Below, 10 films with (001) faces with their density of states near the Fermi level and work function, each value calculated at the rev-vdW-DF2 level in CP2K 2026.2. All calculations use structures relaxed previously with r2SCAN.

```
crystal        crystal structure    film  DOS within 0.2 eV of the Fermi level (states/eV per atom)  work function (eV)
TiSi(001)                   Pnma   5.0 Å                                                       1.24                4.53
TiCu(001)                 P4/nmm  17.5 Å                                                       0.95                3.84
ZrAg(001)                 P4/nmm  19.6 Å                                                       0.91                4.06
HfSi(001)                   Pnma   7.8 Å                                                       0.78                4.30
Pd4S(001)                P-42_1c  11.1 Å                                                       0.61                4.70
Ta3Si5Ge(001)                 C2  13.2 Å                                                       0.55                4.71
HfTi4N4(001)                I4/m   8.4 Å                                                       0.47                3.11
TaW3Si8(001)                C2/m  11.9 Å                                                       0.44                4.49
MgAl2Cu(001)                Cmcm   7.0 Å                                                       0.39                4.08
ScBN2(001)                  C2/m  14.6 Å                                                       0.12                4.56
```

The highest density of states near the Fermi level in the table belongs to TiSi(001) (1.24 states/eV per atom), the lowest to ScBN2(001) (0.12 states/eV per atom). Sorted by density of states near the Fermi level, the work function values are scattered without a clear pattern. Splitting the table, the 3 crystals that contain titanium average 0.89 states/eV per atom in density of states near the Fermi level, against 0.54 states/eV per atom for all others.